Below are effective electron mass and band gap of 7 crystals that contain oxygen, calculated with PBEsol using GPAW 26.7.0. Before these calculations, all structures had been relaxed with PBE. Mean atomic masses come straight from the formulas, not from the calculations. PBEsol usually gives band gaps smaller than those measured.

| crystal | structure | electron mass (mₑ) | mean atomic mass (u) | band gap (eV) |
|---|---|---|---|---|
| SiCO4 | P321 | 0.727 | 17 | 5.658 |
| Zr3HfO8 | P2 | 1.373 | 48 | 4.209 |
| Sr2ZrSnO6 | I4/m | 0.495 | 48 | 3.793 |
| SnSiO4 | R-3m | 0.542 | 35 | 2.442 |
| HfPbO3 | cubic perovskite | 0.266 | 87 | 2.310 |
| YGa2InO6 | Cm | 0.254 | 44 | 1.857 |
| GeSnO4 | P2/c | 0.167 | 43 | 1.153 |

Crystals with a larger band gap mostly have a larger effective electron mass as well. Compare SiCO4 with Zr3HfO8. SiCO4 has the larger band gap, 5.658 eV against 4.209 eV, and still its effective electron mass of 0.727 mₑ is smaller than the 1.373 mₑ of Zr3HfO8. SiCO4 and GeSnO4 mark the two ends of the range in band gap, with 5.658 eV and 1.153 eV.